Calculations with GPAW 26.7.0 at the GLLB-SC level furnish the effective electron mass, band gap and effective hole mass of the 15 crystals of space group Imm2 collected in the following table. The calculations start from structures that had been relaxed with PBEsol. It should be borne in mind that the mean atomic mass follows from the formula rather than from the calculations.

```
crystal     electron mass (mₑ)  band gap (eV)  mean atomic mass (u)  hole mass (mₑ)
Si4GeSn                  0.295          0.617                  50.6           0.176
ZnCdHgTe3                0.052          0.779                 126.9           0.122
B3P2N                    0.360          1.026                  18.1           0.294
Zn2HgSeS2                0.122          1.421                  79.1           0.289
Cd3Se2S                  0.118          1.666                  87.9           0.281
ZnCd4Se2S3               0.141          1.781                  76.9           0.385
As3N5                    0.250          2.167                  36.9           1.600
Zn2CdSeS2                0.161          2.425                  64.4           0.415
YScGaN3                  0.431          2.629                  40.9           0.544
Zn2BeSeS2                0.227          4.264                  47.1           0.438
ZrHfTi2O8                1.645          4.558                  41.1           2.018
ZnSiO3                   0.386          4.640                  28.3           1.093
HfSi2GeO8                0.421          5.104                  36.3           1.893
CaHfAl2O6                1.288          7.159                  36.9           1.401
Mg4H5F3                  0.620          8.259                  13.3           1.638
```

The band gap is largest for Mg4H5F3, with 8.259 eV, and smallest for Si4GeSn, with 0.617 eV. Taken as a whole, the table shows the effective hole mass increasing with the band gap, albeit not in every case. The tendency does not hold for Zn2BeSeS2 and As3N5. Although the band gap of Zn2BeSeS2 is larger (4.264 eV as against 2.167 eV), its effective hole mass of 0.438 mₑ is smaller than the 1.600 mₑ of As3N5. A mean band gap of 5.607 eV is found for the 3 crystals that contain hafnium, and one of 2.639 eV for the remaining crystals. With band gaps of 4.558 eV and 4.640 eV, ZrHfTi2O8 and ZnSiO3 are hardly distinguishable in this respect, yet the effective hole mass is 2.018 mₑ for the one and 1.093 mₑ for the other.